Here are 19 crystals of space group R3m that contain tellurium with their Debye temperature and elastic constant C13, calculated with PET-OMat-S using UPET. The average atomic mass column needs no calculation beyond the formula itself.

```
crystal      elastic Debye temperature (K)  C13 (GPa)  mean atomic mass (u)
Zn5TeSeS3                            286.5         34                 62.97
Y2Pd2SiTe                            268.5         53                 91.06
Zn5Te2S3                             268.4         31                 67.83
Mg3Cd2TeS4                           249.7         34                 55.36
Mg5Hg2TeS6                           238.3         32                 60.19
MnCuTeSe                             236.4         46                 81.26
Mg2TeS                               231.7         27                 52.07
LiSnTeSe                             211.9         17                 83.06
In2TeC                               199.6         19                 92.31
Mg2Cd2TeSe3                          195.3         28                 79.74
Cd5Te2S3                             182.5         30                 91.34
ZnCdTe2                              179.0         23                108.25
LiGaTe2                              162.5         11                 82.97
CdPbTeSe                             158.1         35                131.55
CdTe                                 155.3         20                120.00
Hg5Te2S3                             146.5         27                135.43
MnHgTe2                              146.1         23                127.68
Hg2TeSe                              141.9         23                151.94
ScAuTe2                               83.6          4                124.28
```

Zn5TeSeS3 has the highest Debye temperature in the table, at 286.5 K, and ScAuTe2 the lowest, at 83.6 K. Crystals with a higher mean atomic mass mostly have a lower Debye temperature, though not in every case. Against this, Y2Pd2SiTe has a higher mean atomic mass than Mg2TeS (91.06 u against 52.07 u), while its Debye temperature is higher: 268.5 K against 231.7 K. Another case is In2TeC, which has a higher mean atomic mass than LiGaTe2 (92.31 u vs. 82.97 u) and still ends up with a higher Debye temperature: 199.6 K, compared with 162.5 K for LiGaTe2. Down the group, the Debye temperature decreases step by step: Zn5Te2S3 268.4 K, Cd5Te2S3 182.5 K, Hg5Te2S3 146.5 K. Calculations of this kind don't show whether all of these crystals can actually be made, and some of them exist only on paper.